Table of ionisation energy, electron affinity and minimum direct gap for films that contain tellurium

Calculations with PBE, carried out in CP2K, gave the ionisation energy, electron affinity and minimum direct gap of 11 films that contain tellurium shown in the table. Before the properties were calculated, each structure had been relaxed at the PBEsol level.

| crystal | crystal structure | film | ionisation energy (eV) | electron affinity (eV) | minimum direct gap (eV) |
|---|---|---|---|---|---|
| ZnCd2Te2S(11-20) | P3m1 | 4.3 Å | 5.482 | 3.175 | 2.31 |
| Zn2TeSe(100) | Pmn2_1 | 8.3 Å | 5.425 | 3.268 | 2.16 |
| ZnTe(10-10) | wurtzite | 14.8 Å | 4.867 | 3.225 | 1.64 |
| Cd5Te2SeS2(11-20) | R3m | 6.5 Å | 5.317 | 3.724 | 1.59 |
| Hg5Te2Se2S(11-20) | R3m | 4.4 Å | 5.133 | 3.689 | 1.44 |
| CdTe(110) | zinc blende | 13.8 Å | 5.186 | 3.763 | 1.42 |
| YAgTe2(100) | P-42_1m | 6.9 Å | 5.299 | 3.925 | 1.37 |
| PtTe2(10-10) | CdI2 type | 3.5 Å | 4.330 | 3.904 | 1.22 |
| Pb3TeSeS(11-20) | P3m1 | 10.9 Å | 4.504 | 3.887 | 0.86 |
| TaBiTe4(100) | Pmn2_1 | 7.7 Å | 4.783 | 4.257 | 0.60 |
| LiScTe4(001) | P2_1/c | 10.4 Å | 4.870 | 4.352 | 0.59 |

A tendency was seen for the ionisation energy to be higher in crystals with a larger minimum direct gap. An exception was ZnTe(10-10), whose minimum direct gap of 1.64 eV exceeded the 1.37 eV of YAgTe2(100), while its ionisation energy of 4.867 eV was lower than the 5.299 eV of YAgTe2(100). Another exception concerned PtTe2(10-10) and LiScTe4(001). The minimum direct gap of PtTe2(10-10), 1.22 eV, was larger than the 0.59 eV of LiScTe4(001), whereas its ionisation energy, 4.330 eV, was lower than the 4.870 eV found for LiScTe4(001). Averaged over the 3 crystals that contain cadmium, the ionisation energy was 5.328 eV, whereas the average over the rest was 4.901 eV.